## Computed minimum optical phonon frequency, volume per atom and maximum zone-centre phonon frequency without LO shift of selected crystals of space group Pmmm

For 17 crystals of space group Pmmm, the minimum optical phonon frequency, volume per atom and maximum zone-centre phonon frequency without LO shift were calculated with MACE-MPA-0 using MACE. The results are given in the table.

```
crystal     min. optical phonon at Γ (cm⁻¹)  volume per atom (Å³)  max. phonon at Γ, no LO shift (cm⁻¹)
Lu2CoRhC2                              24.1                 14.90                                 832.7
ZnCuSO                               -236.9                 14.47                                 730.6
NbV2MoO8                             -210.5                 11.51                                 715.8
NbV2WO8                              -189.4                 11.60                                 651.2
BaSrZrNbO6                            -63.7                 14.51                                 620.7
Zr2TiNbN4                              52.5                 11.35                                 533.2
MgZnHg2O4                            -191.6                 13.05                                 447.8
Si3SnS8                              -264.7                 19.97                                 393.6
Al7Co                                  70.0                 15.09                                 383.4
AlNiCu                                -86.0                 14.79                                 367.8
AlCuIr                               -108.7                 16.49                                 339.7
ZnAlCuP2                               73.2                 18.54                                 330.4
Fe3Co2Ni7                             109.8                 11.20                                 262.1
MnCoNiPt                              146.8                 12.86                                 245.1
CoNiW2                                 60.2                 13.24                                 216.2
Co3Pt3Mo2                              81.2                 13.76                                 207.3
Co2PdPt                                92.9                 13.49                                 203.2
```

- For most pairs of crystals in the table, the one with the higher minimum optical phonon frequency has the lower maximum zone-centre phonon frequency without LO shift.
- An exception is Lu2CoRhC2: its minimum optical phonon frequency is higher than that of Si3SnS8 (24.1 cm⁻¹ against -264.7 cm⁻¹), yet its maximum zone-centre phonon frequency without LO shift is higher (832.7 cm⁻¹ against 393.6 cm⁻¹).
- For the 5 crystals that contain oxygen, the mean maximum zone-centre phonon frequency without LO shift is 633.2 cm⁻¹. For the remaining crystals it is 359.6 cm⁻¹.
- Of the crystals in the table, Lu2CoRhC2 has the highest maximum zone-centre phonon frequency without LO shift (832.7 cm⁻¹) and Co2PdPt the lowest maximum zone-centre phonon frequency without LO shift (203.2 cm⁻¹).

In this table, a negative frequency represents an imaginary frequency, which shows that the structure is not stable in this configuration.